### Crystals that contain oxygen and their calculated densities of states near the Fermi level

The following table holds calculated values. It gives the densities of states near the Fermi level for 8 crystals that contain oxygen. The calculations used PBEsol in Quantum ESPRESSO. Unlike the other columns, the mean atomic mass does not come from the calculations. It is read off the formula.

| crystal | structure | mean atomic mass (u) | DOS within 0.2 eV of the Fermi level (states/eV per atom) |
|---|---|---|---|
| LiAuIr2O6 | R3 | 68.43 | 0.624 |
| RbScRu2O6 | I-42m | 42.86 | 0.593 |
| MnO | P4_2/mmc | 35.47 | 0.519 |
| CoAsO3 | P4mm | 36.37 | 0.508 |
| LiNb2AlO6 | Pmm2 | 31.57 | 0.423 |
| BaSrW2O6 | Fm-3m | 68.86 | 0.312 |
| Sr2ZrNbO6 | I4/m | 45.54 | 0.231 |
| SrCaCd2O4 | P4/mmm | 52.06 | 0.101 |

LiAuIr2O6 has the highest density of states near the Fermi level in the table, at 0.624 states/eV per atom. SrCaCd2O4 has the lowest, at 0.101 states/eV per atom. Sorting these crystals by density of states near the Fermi level gives no clear pattern in the mean atomic mass. Of the crystals in the table, 3 contain strontium. For these, the density of states near the Fermi level averages 0.215 states/eV per atom. For the rest, it averages 0.533 states/eV per atom.